The table below lists the net spin moment per atom and density of states near the Fermi level of 8 films that contain nickel. All values were calculated with PBEsol in FLEUR. The crystal structures were relaxed beforehand with LDA, a different method from the one used for the values here.

```
crystal          crystal structure                     film  net moment per atom (μB)  DOS within 0.2 eV of the Fermi level (states/eV per atom)
CoNi2CuPt2(001)                  –  12 Å, Co at the surface                      0.54                                                       1.28
MnZn2Ni(110)                P4/mmm                    7.4 Å                      0.70                                                       0.68
Ni2CuPt2Ir(001)                  –  12 Å, Ir at the surface                      0.19                                                       1.45
MnFe2Ni(110)                P4/mmm                    3.4 Å                      2.30                                                       1.35
Fe2CoNi(110)                P4/mmm                    6.8 Å                      1.77                                                       1.24
Ni5Ru2(111)                      –  14 Å, Ru at the surface                      0.30                                                       1.52
Ni5Pd2(111)                      –  14 Å, Pd at the surface                      0.50                                                       1.41
Fe2Ni5(111)                      –  14 Å, Fe at the surface                      1.11                                                       1.40
```

Broadly, the density of states near the Fermi level moves against the net spin moment per atom: a larger net spin moment per atom mostly goes with a lower density of states near the Fermi level. One exception is MnFe2Ni(110). Its net spin moment per atom is larger than that of MnZn2Ni(110) (2.30 μB against 0.70 μB), yet its density of states near the Fermi level is higher (1.35 states/eV per atom against 0.68 states/eV per atom). The largest net spin moment per atom in the table belongs to MnFe2Ni(110) (2.30 μB). The smallest net spin moment per atom belongs to Ni2CuPt2Ir(001) (0.19 μB). For the 3 crystals that contain iron, the mean net spin moment per atom comes to 1.73 μB. The remaining crystals give a mean of 0.45 μB.